Listed in this table are 12 point defects in crystals that contain oxygen, together with their gap between filled and empty levels and change in volume per atom. All values were calculated with r2SCAN using the unnamed plane-wave code.

```
crystal    crystal structure                      defect  gap between filled and empty levels (eV)  change in volume (%)
NaHO                  P2_1/m                      25% Ba                                       0.0                62.013
PbTiO3                  P4mm  Hf-doped, cell of 40 atoms                                       0.0                -0.693
BaTiO3                   R3m                    7.14% Si                                       2.8                 0.811
MgZnO2                  R-3m  Ga-doped, cell of 32 atoms                                       0.0                 1.552
LuScAl2O6              P-3m1   N-doped, cell of 30 atoms                                       0.0                 0.742
TiNiO3                   R-3                      25% Cu                                       0.0                 0.277
MgO                rock salt                     3.7% Nb                                       1.4                 1.556
ScTaO4                    Pc                     12.5% F                                       0.0                 1.469
WO3                   P6/mmm                    11.1% Ag                                       0.0                 0.102
V2O5                    C2/c                        5% N                                       0.8                 0.901
GeSnO4                    Pc  Al-doped, cell of 24 atoms                                       0.6                 2.062
MgBi2O6             P4_2/mnm  As-doped, cell of 36 atoms                                       0.1                -3.257
```

The values of change in volume per atom lie between -3.257 %, found for As-doped MgBi2O6, and 62.013 %, found for NaHO with 25% Ba. For the crystals listed, knowledge of the change in volume per atom gives little indication of the gap between filled and empty levels. A similar change in volume per atom, 1.552 % for Ga-doped MgZnO2 and 1.556 % for MgO with 3.7% Nb, is accompanied here by a distinct difference in gap between filled and empty levels, 0.0 eV as compared with 1.4 eV.